### Maximum atomic spin moment and maximum gap near the Fermi level of point defects in crystals that contain oxygen

For 10 point defects in crystals that contain oxygen, the maximum atomic spin moment and maximum gap near the Fermi level were calculated with r2SCANh in the unnamed plane-wave code and are given in the table. Relaxation of the structures was done first, with PBE.

| crystal | crystal structure | defect | max. spin moment of an atom (μB) | max. gap near the Fermi level (eV) |
|---|---|---|---|---|
| Li2MgMn3O8 | R-3m | Li-on-Mn antisite, cell of 28 atoms | 2.6 | 1.13 |
| TiO2 | Fd-3m | Ti vacancy, cell of 23 atoms | 0.8 | 3.16 |
| Mg2SiO4 | spinel | Cu-doped, cell of 56 atoms | 0.7 | 3.96 |
| MgZnO2 | P-4m2 | Cu-doped, cell of 32 atoms | 0.6 | 1.65 |
| NaNbO3 | R3c | N-doped, cell of 30 atoms | 0.6 | 0.99 |
| Zn2Al3InO8 | Cm | Al vacancy (site 2 of 3), cell of 27 atoms | 0.6 | 2.71 |
| GaBiO3 | R3c | 16.7% N | 0.5 | 2.03 |
| BaSr2MgGe2O8 | P-3m1 | P-doped, cell of 28 atoms | 0.3 | 2.87 |
| SrWO4 | I4_1/amd | 25% V | 0.3 | 3.93 |
| Al2O3 | C2/m | 12.5% Ge | 0.2 | 2.60 |

Maximum atomic spin moment does not follow maximum gap near the Fermi level in any clear way across these crystals. Of all entries, Cu-doped Mg2SiO4 has the largest maximum gap near the Fermi level, at 3.96 eV, and N-doped NaNbO3 the smallest, at 0.99 eV.